**Crystals that contain carbon compared by density, shear modulus and volume per atom**

Each row gives one of 11 crystals that contain carbon. The columns hold the density, shear modulus and volume per atom, as calculated with PBE in VASP.

```
crystal            density (g/cm³)  shear modulus (GPa)  volume per atom (Å³)
Ta2WCN2 (Amm2)                14.1                182.3                 11.51
GeC (zinc blende)              5.8                147.3                 12.21
TaVC (P3m1)                   10.8                122.6                 12.53
TaRuC2 (P4/mmm)               11.9                115.8                 10.72
WSiC2 (R3m)                    8.3                115.5                 11.78
SnC (rock salt)                7.9                 98.5                 13.82
ZrWC2 (Pmm2)                  10.4                 94.2                 11.95
Sc4C3N (Pm-3m)                 3.8                 89.8                 12.53
Sc6In2CN (Fm-3m)               4.7                 82.6                 18.40
Ga2CO (P3m1)                   5.4                 57.9                 12.83
Sr2P2CCl2 (C2/m)               2.7                  8.7                 27.63
```

Of all entries, Ta2WCN2 shows the highest shear modulus (182.3 GPa). The lowest shear modulus belongs to Sr2P2CCl2 (8.7 GPa). Where the density is higher, the shear modulus is mostly higher too. ZrWC2 has a higher density than GeC, at 10.4 g/cm³ against 5.8 g/cm³. Yet its shear modulus is lower, at 94.2 GPa against 147.3 GPa. Split the table into the 3 crystals that contain tantalum and the rest. The mean shear modulus is 140.2 GPa for the first group and 86.8 GPa for the second.